Table: ionisation energy and minimum direct gap of films with (010) faces

For 15 films with (010) faces, the ionisation energy and minimum direct gap were calculated with HSE06@PBE using GPAW, and the results are collected in the table below. The geometries come from an earlier relaxation with PBE.

| crystal | crystal structure | film | ionisation energy (eV) | minimum direct gap (eV) |
|---|---|---|---|---|
| AlGa3InAs5(010) | Cm | 4.1 Å | 5.7 | 2.28 |
| Al3GaAs3P(010) | Cm | 4.0 Å | 6.1 | 2.76 |
| Mg3Zn2O5(010) | Immm | 8.6 Å | 6.6 | 4.03 |
| RbAlO2(010) | Pna2_1 | 8.0 Å | 5.9 | 4.34 |
| AlGaTlP3(010) | Imm2 | 4.0 Å | 5.7 | 2.08 |
| AlGa3As2P2(010) | Cm | 4.0 Å | 5.9 | 2.66 |
| Cd3Te2Se(010) | Imm2 | 6.9 Å | 5.9 | 2.16 |
| GeSnTeS(010) | Cm | 8.4 Å | 5.0 | 1.47 |
| Ga2S3(010) | Cc | 13.1 Å | 6.9 | 2.73 |
| YAl3N4(010) | Cm | 6.6 Å | 5.2 | 3.18 |
| TlAgTe(010) | Pnma | 7.4 Å | 5.1 | 1.65 |
| Si2N2O(010) | Cmc2_1 | 11.1 Å | 7.5 | 4.65 |
| ZrO2(010) | – | 10 Å, O at the surface | 8.2 | 5.10 |
| Si2Ge(010) | Imm2 | 5.9 Å, H-capped | 5.2 | 2.17 |
| AlGa5P6(010) | Cm | 11.7 Å | 5.8 | 2.40 |

As the minimum direct gap becomes larger, the ionisation energy mostly becomes higher too, with some exceptions. Compare YAl3N4(010) with Cd3Te2Se(010): YAl3N4(010) has the larger minimum direct gap (3.18 eV against 2.16 eV) but the lower ionisation energy (5.2 eV against 5.9 eV). For the 4 crystals that contain oxygen, the mean minimum direct gap comes to 4.53 eV. For all other crystals it is 2.32 eV.